### Calculated band gaps of crystals of three elements

The 12 crystals of three elements in the table are listed with their band gaps. These were obtained from calculations with GLLB-SC in GPAW. Before these calculations, the structures were relaxed with PBE. The mean atomic mass is not a calculated result. It follows from the formula.

| crystal | structure | band gap (eV) | mean atomic mass (u) |
|---|---|---|---|
| Ge2N2O | Imm2 | 4.2 | 37.85 |
| ZrHf3O8 | Cmmm | 6.8 | 62.89 |
| MgZn5O6 | P31m | 2.9 | 37.27 |
| ZnSiCl6 | R-3 | 4.1 | 38.27 |
| CdCO3 | R-3c | 4.9 | 34.48 |
| SrTiO3 | R3m | 4.2 | 36.70 |
| GePbBr4 | C2/m | 4.2 | 99.91 |
| ZrHf3O8 | I-42m | 7.7 | 62.89 |
| HfSiO4 | R-3m | 8.1 | 45.10 |
| Zr5SnN8 | R-3m | 2.9 | 49.06 |
| Y4N3F3 | P2/m | 2.7 | 45.46 |
| Ga3InO6 | R3 | 3.8 | 42.00 |

Sorting by the mean atomic mass does not give any clear pattern in the band gap. The band gap ranges from 2.7 eV for Y4N3F3 to 8.1 eV for HfSiO4.